Crystals that contain hafnium: Young's modulus, transverse speed of sound, minimum optical phonon frequency and longitudinal speed of sound

For 8 crystals that contain hafnium, the Young's modulus, transverse speed of sound, minimum optical phonon frequency and longitudinal speed of sound were calculated with CHGNet 0.3.0 using the chgnet package and are given below.

```
crystal	structure	Young's modulus (GPa)	transverse speed of sound (km/s)	min. optical phonon at Γ (cm⁻¹)	longitudinal speed of sound (km/s)
HfV3O8	C2/m	178.43	3.347	-126.7	7.19
HfV3O8	P2/m	172.31	3.306	55.5	6.95
HfWO5	Pmma	211.56	3.153	-33.9	6.15
HfGeO4	R-3m	162.14	2.618	20.2	6.03
Hf2TiNbO8	P-42m	136.94	2.491	70.4	5.90
HfSnO4	Cmmm	185.74	2.987	94.7	5.81
HfGeO4	I-4m2	86.75	2.101	110.6	5.71
NaHf2FeO6	Amm2	133.04	2.813	81.0	5.62
```

A higher longitudinal speed of sound is in general accompanied by a lower minimum optical phonon frequency. One departure is seen for HfV3O8 (P2/m), whose longitudinal speed of sound of 6.95 km/s is higher than the 6.15 km/s of HfWO5, while its minimum optical phonon frequency of 55.5 cm⁻¹ is higher than the -33.9 cm⁻¹ of HfWO5. Among the crystals listed, HfGeO4 (I-4m2) has the highest minimum optical phonon frequency, at 110.6 cm⁻¹, and HfV3O8 (C2/m) the lowest, at -126.7 cm⁻¹.

Imaginary phonon frequencies are listed in the table as negative values. Their presence shows that the structure is not stable in the given form.